## Table of band gaps for crystals of three elements

The table lists the band gaps of 10 crystals of three elements, calculated with WC in Quantum ESPRESSO 7.5. Before these calculations, all structures had been relaxed with r2SCAN+D3(BJ). Unlike the other columns, the mean atomic mass is fixed by the formula alone.

| crystal | mean atomic mass (u) | band gap (eV) |
|---|---|---|
| NbSi2Bi (P6_3mc) | 90 | 0.00 |
| NbWS4 (Cm) | 67 | 0.00 |
| CuSnO2 (P4mm) | 54 | 0.00 |
| NbBiC2 (P6_3mc) | 81 | 0.45 |
| HfSeS (C2/m) | 97 | 0.50 |
| MgSnO2 (P4mm) | 44 | 1.49 |
| CdH2O2 (P-3m1) | 29 | 1.56 |
| TeCO (R3m) | 52 | 2.80 |
| SeCO (R3m) | 36 | 3.94 |
| CSO (R3m) | 20 | 4.67 |

- The mean atomic mass and the band gap tend to move in opposite directions. Where the mean atomic mass is higher, the band gap is mostly smaller.
- The tendency does not hold for HfSeS and NbWS4. Although HfSeS has the higher mean atomic mass, 97 u against 67 u, its band gap of 0.50 eV is larger than the 0.00 eV of NbWS4.
- Another deviation occurs between NbBiC2 and CuSnO2. The mean atomic mass is higher for NbBiC2 (81 u) than for CuSnO2 (54 u), whereas the band gap is larger for NbBiC2 (0.45 eV) than for CuSnO2 (0.00 eV).
- The 4 crystals that contain carbon have a mean band gap of 2.96 eV. The others average 0.59 eV.